Computed band gap, transverse speed of sound and bulk modulus across crystals that contain silver

The table below lists band gap, transverse speed of sound and bulk modulus for 11 crystals that contain silver, all calculated at the r2SCAN level with GPAW.

```
crystal      structure  band gap (eV)  transverse speed of sound (km/s)  bulk modulus (GPa)
ZnAlCdAgS4         I-4            2.1                               2.3                  70
AlCd2AgS4        I-42m            1.8                               2.1                  65
NaGa2AgSe4         I-4            1.5                               1.6                  45
InAgS2           I-42d            0.8                               1.7                  59
InAgTeSe    I2_12_12_1            0.4                               1.6                  45
AgInTe2          P-4m2            0.2                               1.6                  43
MnAg3       Cu3Au type            0.0                               1.8                 100
YAg          CsCl type            0.0                               2.1                  72
AlAg           WC type            0.0                               2.4                 105
LaAl3Ag2        P6/mmm            0.0                               3.0                  91
ZnAg              R-3m            0.0                               1.7                 104
```

Taking the 4 crystals that contain aluminium separately, their mean transverse speed of sound is 2.5 km/s, and that of the others 1.7 km/s. Looking across the table, transverse speed of sound and bulk modulus tend to rise together, although the trend is not strict. The trend does not hold for ZnAlCdAgS4 and ZnAg. Although ZnAlCdAgS4 has the higher transverse speed of sound (2.3 km/s against 1.7 km/s), its bulk modulus is lower: 70 GPa against 104 GPa.